## Maximum gap near the Fermi level and defect formation energy of oxygen interstitials

We ran r2SCAN calculations in VASP 6.6.1 on 14 oxygen interstitials, and the table shows the resulting maximum gap near the Fermi level and defect formation energy.

```
crystal      crystal structure                            defect  max. gap near the Fermi level (eV)  defect formation energy (eV)
Mg2Si             antifluorite  O interstitial, cell of 25 atoms                                0.20                         −3.30
LuTlSe2                   R-3m  O interstitial, cell of 29 atoms                                0.65                         −1.08
ZrC                zinc blende  O interstitial, cell of 33 atoms                                0.69                         −2.00
Ga6AsP5                   P3m1  O interstitial, cell of 37 atoms                                1.14                         −1.26
MoO3                    P2_1/c  O interstitial, cell of 33 atoms                                1.28                          4.57
KBa4Sb3O                I4/mcm  O interstitial, cell of 37 atoms                                1.33                         −2.44
MgMnO2                  P2_1/m  O interstitial, cell of 33 atoms                                2.13                          2.05
CsIO3                      R3m  O interstitial, cell of 36 atoms                                2.54                          1.63
Ba3SrMo4O16                 P1  O interstitial, cell of 25 atoms                                3.42                          1.11
Al2Ga2GeO8                C2/m  O interstitial, cell of 40 atoms                                3.55                          2.63
MgO                   wurtzite  O interstitial, cell of 37 atoms                                4.08                          7.29
HfO2                    P2_1/c  O interstitial, cell of 25 atoms                                4.23                          7.55
ThNa2F6                  P-62m  O interstitial, cell of 28 atoms                                4.25                          2.42
HfGeO4                  I4_1/a  O interstitial, cell of 25 atoms                                4.83                          2.47
```

Of all the crystals in the table, the O interstitial in HfO2 has the highest defect formation energy at 7.55 eV, while the O interstitial in Mg2Si has the lowest at −3.30 eV. On the whole, the maximum gap near the Fermi level follows the defect formation energy: where the defect formation energy is higher, the maximum gap near the Fermi level tends to be larger too. One exception to this is the O interstitial in MoO3, which has a higher defect formation energy than the O interstitial in Ba3SrMo4O16 (4.57 eV against 1.11 eV), yet its maximum gap near the Fermi level of 1.28 eV is smaller than the 3.42 eV of the O interstitial in Ba3SrMo4O16.

The defect energies are for neutral defects, with the atoms exchanged with the pure elements.